Crystals of two elements, with effective electron mass, refractive index and effective hole mass

Calculated effective electron mass, refractive index and effective hole mass are tabulated for 10 crystals of two elements. Calculations were done with PBE+D3(BJ) in Quantum ESPRESSO. A separate PBEsol relaxation preceded these calculations.

| crystal | structure | electron mass (mₑ) | long-wavelength refractive index | hole mass (mₑ) |
|---|---|---|---|---|
| Cs2O | R-3m | 0.370 | 2.13 | 2.311 |
| KCl | rock salt | 0.446 | 1.53 | 1.646 |
| NaCl | rock salt | 0.398 | 1.60 | 1.293 |
| BN | wurtzite | 0.417 | 2.15 | 0.695 |
| AlN | wurtzite | 0.302 | 2.13 | 0.659 |
| SiC5 | P3m1 | 0.427 | 2.61 | 0.533 |
| GaN | wurtzite | 0.175 | 2.41 | 0.417 |
| BeSe | zinc blende | 0.347 | 2.46 | 0.357 |
| BeTe | zinc blende | 0.344 | 2.75 | 0.278 |
| GaP | zinc blende | 0.308 | 3.21 | 0.214 |

A higher refractive index mostly goes with a smaller effective hole mass here. The trend is not followed by Cs2O and NaCl. The refractive index of Cs2O is higher (2.13, against 1.60 for NaCl), while the effective hole mass of Cs2O, at 2.311 mₑ, is larger than the 1.293 mₑ of NaCl. Down one group of the periodic table, the refractive index shows no steady trend: BN 2.15, AlN 2.13, GaN 2.41. The refractive index ranges from 1.53 for KCl to 3.21 for GaP.